**Maximum atomic spin moment, mean nearest-neighbour distance and work function of films that contain iron**

The maximum atomic spin moment, mean nearest-neighbour distance and work function shown below for 8 films that contain iron were calculated with r2SCAN, with every run done in the unnamed code.

```
crystal          crystal structure                     film  max. spin moment of an atom (μB)  mean nearest-neighbour distance (Å)  work function (eV)
Al3Fe4(001)                      –  10 Å, Al at the surface                              2.55                                 2.47               3.647
ZrFe6Ge4(0001)                R-3m                   13.1 Å                              2.97                                 2.54               5.152
GaFe3(311)              Cu3Au type                    5.4 Å                              3.02                                 2.48               4.302
Fe2Co3Pt(100)                    –   8 Å, Pt at the surface                              3.06                                 2.43               4.813
FeNi(110)                   P4/mmm                    8.7 Å                              3.22                                 2.48               4.607
Fe2Co3Ge(10-10)              P-3m1                   10.3 Å                              3.27                                 2.41               4.370
FeNi3(311)              Cu3Au type                    5.3 Å                              3.31                                 2.39               4.375
Sr2FeCuSO3(100)             P4/nmm                    9.6 Å                              3.91                                 2.15               3.271
```

On the whole, the larger the maximum atomic spin moment, the smaller the mean nearest-neighbour distance. The trend has exceptions. GaFe3(311) has a larger maximum atomic spin moment than Al3Fe4(001) (3.02 μB against 2.55 μB), yet its mean nearest-neighbour distance, 2.48 Å, is larger than that of Al3Fe4(001), 2.47 Å.